**Computed values for crystals that contain tungsten: formation energy, minimum optical phonon frequency, mean nearest-neighbour distance and maximum zone-centre phonon frequency without LO shift**

Using PET-OMat-S as implemented in UPET 0.3.1, the formation energy, minimum optical phonon frequency, mean nearest-neighbour distance and maximum zone-centre phonon frequency without LO shift were computed for 12 crystals that contain tungsten. The table summarizes these values.

<table>
<tr><th>crystal</th><th>structure</th><th>formation energy (eV/atom)</th><th>min. optical phonon at Γ (cm⁻¹)</th><th>mean nearest-neighbour distance (Å)</th><th>max. phonon at Γ, no LO shift (cm⁻¹)</th></tr>
<tr><td>TaW2</td><td>I4/mmm</td><td>−0.1075</td><td>157</td><td>2.771</td><td>204.08</td></tr>
<tr><td>NbAl6W</td><td>C2/m</td><td>−0.2807</td><td>116</td><td>2.703</td><td>367.22</td></tr>
<tr><td>HfWN2</td><td>P-3m1</td><td>−0.8038</td><td>114</td><td>2.231</td><td>508.97</td></tr>
<tr><td>TaNbW2</td><td>P4mm</td><td>−0.0490</td><td>112</td><td>2.789</td><td>229.96</td></tr>
<tr><td>CrFe10W</td><td>Cm</td><td>0.1188</td><td>85</td><td>2.434</td><td>308.29</td></tr>
<tr><td>Pd2PtWSi4</td><td>Pm</td><td>−0.4145</td><td>80</td><td>2.493</td><td>385.03</td></tr>
<tr><td>Hf2W2CN3</td><td>P-6m2</td><td>−0.7242</td><td>76</td><td>2.243</td><td>605.97</td></tr>
<tr><td>TiAlWC</td><td>P6_3mc</td><td>−0.5006</td><td>65</td><td>2.279</td><td>670.04</td></tr>
<tr><td>TiWTe8</td><td>P422</td><td>−0.2066</td><td>64</td><td>2.851</td><td>239.53</td></tr>
<tr><td>W3Mo5N8</td><td>P-3m1</td><td>−0.4204</td><td>57</td><td>2.163</td><td>617.30</td></tr>
<tr><td>HfWS4</td><td>P-4m2</td><td>−0.6184</td><td>−66</td><td>2.475</td><td>388.73</td></tr>
<tr><td>ZrTiW2N4</td><td>Pmm2</td><td>−0.8447</td><td>−157</td><td>2.169</td><td>620.20</td></tr>
</table>

The values of formation energy span the interval between ZrTiW2N4, at −0.8447 eV/atom, and CrFe10W, at 0.1188 eV/atom. As a rule, though not without exceptions, the crystals whose maximum zone-centre phonon frequency without LO shift is higher are those whose formation energy is lower. The comparison of TiAlWC with HfWN2 runs against this pattern. Although TiAlWC has a higher maximum zone-centre phonon frequency without LO shift (670.04 cm⁻¹ versus 508.97 cm⁻¹), its formation energy of −0.5006 eV/atom is higher than that of HfWN2 (−0.8038 eV/atom). The same kind of departure appears when CrFe10W is compared with TaW2. At 308.29 cm⁻¹, the maximum zone-centre phonon frequency without LO shift of CrFe10W is higher than that of TaW2, which is 204.08 cm⁻¹, but the formation energy of CrFe10W, at 0.1188 eV/atom, is higher than the value of −0.1075 eV/atom for TaW2. Little separates W3Mo5N8 and ZrTiW2N4 in maximum zone-centre phonon frequency without LO shift (617.30 cm⁻¹ and 620.20 cm⁻¹), but their formation energy clearly differs, at −0.4204 eV/atom and −0.8447 eV/atom respectively. The mean formation energy is −0.6983 eV/atom among the 4 crystals that contain nitrogen and −0.2573 eV/atom among those that do not.

By convention, the table gives imaginary phonon frequencies as negative values. When a structure has an imaginary frequency, it is not stable in that form.